Using the unnamed code with LDA, we computed the density, band gap, formation energy and volume per atom of 9 crystals of space group Pnma, and the table reports the results.

<table>
<tr><th>crystal</th><th>density (g/cm³)</th><th>band gap (eV)</th><th>formation energy (eV/atom)</th><th>volume per atom (Å³)</th></tr>
<tr><td>Sm2Te3</td><td>7.63</td><td>0.00</td><td>-1.37</td><td>29.8</td></tr>
<tr><td>Sm2S3</td><td>6.27</td><td>0.00</td><td>-2.07</td><td>21.0</td></tr>
<tr><td>LiTiPO5</td><td>3.35</td><td>3.31</td><td>-2.95</td><td>10.3</td></tr>
<tr><td>BaCl2</td><td>4.28</td><td>4.64</td><td>-2.82</td><td>26.9</td></tr>
<tr><td>BaI2</td><td>5.62</td><td>2.93</td><td>-2.20</td><td>38.5</td></tr>
<tr><td>NiGe</td><td>8.56</td><td>0.00</td><td>-0.39</td><td>12.7</td></tr>
<tr><td>LiGePO5</td><td>4.12</td><td>3.58</td><td>-2.38</td><td>9.6</td></tr>
<tr><td>CaCo2O4</td><td>5.95</td><td>0.37</td><td>-1.98</td><td>8.8</td></tr>
<tr><td>LiMoPO5</td><td>4.13</td><td>0.00</td><td>-2.38</td><td>10.8</td></tr>
</table>

The formation energy and the band gap broadly move in opposite directions: a higher formation energy usually goes with a smaller band gap. CaCo2O4 runs against this trend. Its formation energy is higher than that of LiMoPO5 (-1.98 eV/atom against -2.38 eV/atom), yet its band gap is larger (0.37 eV against 0.00 eV).

With LDA, calculated band gaps usually fall below the measured values.